### Crystals of space group Pm that contain silicon: volume per atom and bulk modulus

Given below are volume per atom and bulk modulus of 9 crystals of space group Pm that contain silicon, as calculated with MACE-MPA-0 using MACE.

| crystal | volume per atom (Å³) | bulk modulus (GPa) |
|---|---|---|
| TiSi2GeO8 | 9.083 | 233 |
| HfSi2GeO8 | 9.511 | 239 |
| ZrSi2GeO8 | 9.663 | 231 |
| Hf2SiGeO8 | 10.707 | 210 |
| Co3Pd3Si2Ge | 13.115 | 181 |
| CoPtRu6Si8 | 13.715 | 195 |
| Ti2NiWSi4 | 13.846 | 180 |
| NiPd4Pt3Si8 | 14.628 | 159 |
| Hf4PtSi3 | 17.640 | 154 |

A tendency is seen: as the volume per atom rises, the bulk modulus mostly falls. Against this trend, the bulk modulus of HfSi2GeO8 (239 GPa) is higher than that of TiSi2GeO8 (233 GPa), even though the volume per atom of HfSi2GeO8 (9.511 Å³) is larger than that of TiSi2GeO8 (9.083 Å³).